For 7 sheets that contain sulfur, the interlayer binding energy and layer spacing were calculated with the unnamed plane-wave code at the PBE+D3(BJ) level and are given in the table.

| crystal | form | binding energy of the two layers (J/m²) | layer spacing (Å) |
|---|---|---|---|
| GaInTeS | turned 180°, S over a hollow | 0.3030 | 8.090 |
| WS2 | turned 180°, S over S | 0.3640 | 6.641 |
| SnS2 | turned 180°, S over S | 0.1833 | 6.614 |
| TaS2 | turned 180°, S over S | 0.3653 | 6.485 |
| WSeS | parallel, S over a hollow | 0.5360 | 6.258 |
| MnS2 | parallel, S over S | 0.2538 | 6.134 |
| GeSeS | turned 180°, Se over Se | 0.3546 | 5.787 |

Of all crystals in the table, GaInTeS has the largest layer spacing, at 8.090 Å. GeSeS has the smallest, at 5.787 Å. The values show no clear connection between interlayer binding energy and layer spacing.